## Calculated distance to the site's neighbours, substitution energy and change in volume per atom of point defects in crystals that contain aluminium

This table holds calculated distance to the site's neighbours, substitution energy and change in volume per atom for 10 point defects in crystals that contain aluminium, obtained with PET-MAD-S 1.6 in UPET 0.3.1.

\begin{tabular}{lrrrrr}
\hline
crystal & crystal structure & defect & mean distance to neighbours (Å) & substitution energy (eV) & change in volume (\%) \\
\hline
Al2Ga2SbP3 & R3m & As-doped, cell of 32 atoms & 2.435 & -1.05 & -1.6 \\
AlRu & P4/mmm & Au-doped, +3\% biaxial strain in the (001) plane, cell of 32 atoms & 2.825 & -0.44 & 0.7 \\
VAl3 & I4/mmm & Si-doped, cell of 36 atoms & 2.712 & 0.21 & -0.5 \\
BaAlSi & P-6m2 & Ca-doped, cell of 24 atoms & 3.516 & 0.36 & -2.1 \\
NbAl10W & P312 & Si-doped, cell of 36 atoms & 2.775 & 0.42 & -0.6 \\
InAlSb2 & P-4m2 & Ge-doped, cell of 32 atoms & 2.541 & 0.70 & -1.4 \\
AlGaIn2Sb4 & P3m1 & Pb-doped, cell of 32 atoms & 2.909 & 0.85 & 0.9 \\
Al3Ga2SbAs4 & R3m & Si-doped, cell of 40 atoms & 2.431 & 1.40 & -0.3 \\
BaAl4 & I4/mmm & K-doped, cell of 25 atoms & 3.556 & 1.62 & -0.5 \\
Al6CoNiCu2 & P3m1 & Cd-doped, cell of 30 atoms & 2.702 & 1.66 & 2.8 \\
\hline
\end{tabular}

No clear relation between substitution energy and distance to the site's neighbours showed up in this table. At the top of the range in distance to the site's neighbours stood K-doped BaAl4 with 3.556 Å, and at the bottom Si-doped Al3Ga2SbAs4 with 2.431 Å. Taken as a group, the 4 crystals that contain antimony averaged 2.579 Å in distance to the site's neighbours, the remaining ones 3.014 Å.